### Worked example: effective electron mass, effective hole mass and mean nearest-neighbour distance of crystals that contain lutetium

All the values in the table below come from calculations, not measurements: PBE in VASP was used to work out the effective electron mass, effective hole mass and mean nearest-neighbour distance of 13 crystals that contain lutetium.

<table>
<tr><th>crystal</th><th>structure</th><th>electron mass (mₑ)</th><th>hole mass (mₑ)</th><th>mean nearest-neighbour distance (Å)</th></tr>
<tr><td>LuScO3</td><td>R3</td><td>4.32</td><td>1.318</td><td>2.108</td></tr>
<tr><td>LuTa2AlO8</td><td>P2</td><td>2.65</td><td>1.931</td><td>1.949</td></tr>
<tr><td>LuSc2Al3O9</td><td>Cmmm</td><td>0.74</td><td>0.728</td><td>1.927</td></tr>
<tr><td>LuYAl2O6</td><td>I-42m</td><td>0.73</td><td>1.035</td><td>1.967</td></tr>
<tr><td>LuB3O6</td><td>C2</td><td>0.61</td><td>2.463</td><td>1.459</td></tr>
<tr><td>NaLuS2</td><td>R-3m</td><td>0.53</td><td>0.507</td><td>2.756</td></tr>
<tr><td>Lu2Si3N4O3</td><td>P-42_1m</td><td>0.48</td><td>1.553</td><td>1.791</td></tr>
<tr><td>Lu2YAl3O9</td><td>Cmmm</td><td>0.47</td><td>0.756</td><td>1.983</td></tr>
<tr><td>LuYO3</td><td>R-3c</td><td>0.46</td><td>0.783</td><td>2.172</td></tr>
<tr><td>LuAlO3</td><td>P6_3/mmc</td><td>0.36</td><td>1.201</td><td>1.944</td></tr>
<tr><td>Lu4AlGa3O12</td><td>R3</td><td>0.34</td><td>1.855</td><td>2.037</td></tr>
<tr><td>Lu2CdS4</td><td>spinel</td><td>0.22</td><td>0.464</td><td>2.606</td></tr>
<tr><td>Lu2ZnS4</td><td>spinel</td><td>0.22</td><td>0.452</td><td>2.483</td></tr>
</table>

The mean nearest-neighbour distance ranges from 1.459 Å for LuB3O6 up to 2.756 Å for NaLuS2. The mean nearest-neighbour distance and the effective hole mass tend to move in opposite directions in this table, although not without exception. Compared with LuSc2Al3O9, LuScO3 has the larger mean nearest-neighbour distance (2.108 Å against 1.927 Å), yet its effective hole mass of 1.318 mₑ is larger than the 0.728 mₑ of LuSc2Al3O9. Compare LuTa2AlO8 with LuSc2Al3O9. Their mean nearest-neighbour distance is almost identical, at 1.949 Å and 1.927 Å, yet the effective hole mass is 1.931 mₑ for LuTa2AlO8 and 0.728 mₑ for LuSc2Al3O9.